## Transverse speed of sound, elastic constant C12 and elastic constant C44 across crystals of three elements, calculated values

I ran MACE-MPA-0 calculations in MACE 0.3.16 for 19 crystals of three elements and collected their transverse speed of sound, elastic constant C12 and elastic constant C44 in the table below.

```
crystal    structure  transverse speed of sound (km/s)  C12 (GPa)  C44 (GPa)
Sr4SeS3        Pm-3m                              2.85         18      25.42
Ba3PbO         Pm-3m                              1.80         21      20.48
Ga2In5Sb7        R3m                              1.87         29      16.28
Pt2IN          P-4m2                              1.25         31      13.33
InAlSb2         P3m1                              2.04         34      18.31
In3As2P         P3m1                              2.12         42      19.78
MgZn5Se6        P3m1                              2.26         43      20.13
Li6CS          P-6m2                              3.61         52      22.22
Sc2AgAu      Heusler                              2.11         61      46.00
Li2ZrN2        P-3m1                              5.07         76      99.59
Al2PN            R3m                              4.43         77      54.93
FeCoPt          I4mm                              2.52         77     105.93
Nb2AsP         P-6m2                              3.88        101     144.47
Si4GeC5          I-4                              6.34        102     212.79
Zr5SnN8         R-3m                              3.07        119      41.73
Pd6SiGe2         P-6                              2.06        124      71.78
Ce2CuO4       I4/mmm                              2.78        147      33.72
TaIr2W        P4/mmm                              2.73        172     141.99
Co2Ni9Pt      P4/mmm                              3.17        176     134.07
```

I see a tendency for the transverse speed of sound to follow the elastic constant C44: where the elastic constant C44 is higher, the transverse speed of sound is mostly higher too. Not every crystal fits. Compared with Li6CS, FeCoPt has a higher elastic constant C44 (105.93 GPa versus 22.22 GPa) but a lower transverse speed of sound (2.52 km/s versus 3.61 km/s). No crystal in the table exceeds Si4GeC5 in transverse speed of sound (6.34 km/s), and none falls below Pt2IN (1.25 km/s). The 3 crystals that contain indium have a mean transverse speed of sound of 2.01 km/s. For the others the mean is 3.12 km/s.